Below are surface energy relative to the bulk and H2, ionisation energy and minimum direct gap for 11 films that contain silicon. The values come from r2SCAN calculations run in VASP 6.6.1.

| crystal | crystal structure | film | surface energy against bulk and H2 (J/m²) | ionisation energy (eV) | minimum direct gap (eV) |
|---|---|---|---|---|---|
| Si4GeSn(010) | Imm2 | 18.0 Å, H-capped | 0.152 | 4.217 | 0.597 |
| Si2Ge(11-20) | P3m1 | 7.8 Å, H-capped | 0.189 | 4.765 | 1.456 |
| Si3GeSn2(11-20) | P3m1 | 6.1 Å, H-capped | 0.046 | 4.917 | 1.600 |
| Si5C(100) | I-4m2 | 5.4 Å, H-capped | −0.277 | 4.271 | 0.521 |
| Si3Sn(11-20) | P3m1 | 6.0 Å, H-capped | 0.121 | 5.265 | 2.628 |
| SiGe3(11-20) | R3m | 7.9 Å, H-capped | 0.288 | 4.618 | 1.432 |
| SiGe(110) | zinc blende | 4.0 Å, H-capped | 0.224 | 5.143 | 2.438 |
| Si2Ge3Sn(100) | Pmn2_1 | 4.0 Å, H-capped | 0.245 | 5.133 | 2.281 |
| Si5Sn(11-20) | P3m1 | 6.0 Å, H-capped | 0.089 | 4.973 | 1.698 |
| SiSn(001) | Pmma | 12.2 Å, H-capped | 0.923 | 4.584 | 0.536 |
| SiGe2(001) | C2/c | 16.2 Å, H-capped | 0.223 | 4.575 | 1.052 |

2.628 eV for Si3Sn(11-20) is the largest minimum direct gap listed. The smallest is 0.521 eV, for Si5C(100). As a rule, where the ionisation energy is higher, the minimum direct gap is larger too. The tendency does not always hold. For Si5C(100), the ionisation energy is higher than for Si4GeSn(010) (4.271 eV against 4.217 eV), and still its minimum direct gap is smaller (0.521 eV against 0.597 eV). Compare SiGe3(11-20) (ionisation energy 4.618 eV, minimum direct gap 1.432 eV) with SiSn(001) (ionisation energy 4.584 eV, minimum direct gap 0.536 eV). Close in the first, clearly apart in the second.